For 11 point defects in crystals that contain germanium, the density of states near the Fermi level, change in volume per atom and distance to the site's neighbours were calculated with LDA in CP2K 2026.2, and the results are collected in the following table.

```
crystal      crystal structure                                             defect  DOS within 0.4 eV of the Fermi level (states/eV per atom)  change in volume (%)  mean distance to neighbours (Å)
Si5Ge3C2                   R3m                          P-doped, cell of 30 atoms                                                        0.2                  3.83                             2.38
SiGe5Sn2                   R3m                                             25% Bi                                                        0.2                  2.73                             2.75
Si2GeC                  Pmn2_1                                              25% B                                                        0.1                  2.68                             1.98
Si3Ge4C                   P3m1                         Sn-doped, cell of 32 atoms                                                        0.1                  1.89                             2.45
Ti4Ni4Si3Ge                 Pm                                           12.5% Sc                                                        0.6                  1.42                             2.71
Si4GeC3                  P-43m                                           6.25% Ga                                                        0.2                  0.69                             2.12
Ti3VSi2Ge2                Pmmm  12.5% Al, −1.6% biaxial strain in the (001) plane                                                        0.7                  0.38                             2.71
SiGe3Sn2                  P3m1                                             25% In                                                        0.2                 −0.10                             2.61
GeSb2Te4                  R-3m                         Ga-doped, cell of 28 atoms                                                        0.5                 −0.33                             2.90
GeSn                      Pmma                                             25% In                                                        0.2                 −0.72                             2.69
Ge3Sn                     P3m1                                            16.7% P                                                        0.2                 −2.01                             2.48
```

- The largest distance to the site's neighbours in the table is found for Ga-doped GeSb2Te4 (2.90 Å), and the smallest distance to the site's neighbours for Si2GeC with 25% B (1.98 Å).
- As a rule, though not without exceptions, the crystals with the larger distances to the site's neighbours are also those with the higher densities of states near the Fermi level.
- An exception is provided by Sn-doped Si3Ge4C and Si4GeC3 with 6.25% Ga. The distance to the site's neighbours is larger for Sn-doped Si3Ge4C, at 2.45 Å compared with 2.12 Å, yet the density of states near the Fermi level of Sn-doped Si3Ge4C is lower, at 0.1 states/eV per atom compared with 0.2 states/eV per atom.
- Although Ti4Ni4Si3Ge with 12.5% Sc and GeSn with 25% In hardly differ in the distance to the site's neighbours, at 2.71 Å and 2.69 Å, a clear difference is seen in the density of states near the Fermi level, at 0.6 states/eV per atom and 0.2 states/eV per atom.